For 8 crystals of space group C2/m, the density, Young's modulus and transverse speed of sound were calculated with PET-OMAD-S, using UPET. The table collects the results.

| crystal | density (g/cm³) | Young's modulus (GPa) | transverse speed of sound (km/s) |
|---|---|---|---|
| YInN2 | 7.13 | 236.21 | 3.62 |
| TaAs2 | 10.34 | 209.25 | 2.86 |
| Na3LuY2S6 | 3.90 | 66.96 | 2.62 |
| Pb5Se3S2 | 8.13 | 60.87 | 1.70 |
| InCdS2Br | 5.18 | 51.59 | 1.97 |
| Ca6As2PI3 | 3.78 | 49.19 | 2.30 |
| NaTlSb2S4 | 5.21 | 48.56 | 1.90 |
| Sr | 2.79 | 15.85 | 1.49 |

In general, the Young's modulus is higher where the density is higher, though not in every case. The tendency does not hold for NaTlSb2S4 and Na3LuY2S6. The density of NaTlSb2S4 is higher (5.21 g/cm³ against 3.90 g/cm³), but its Young's modulus is lower (48.56 GPa against 66.96 GPa). Of all entries, TaAs2 shows the highest density and Sr the lowest density.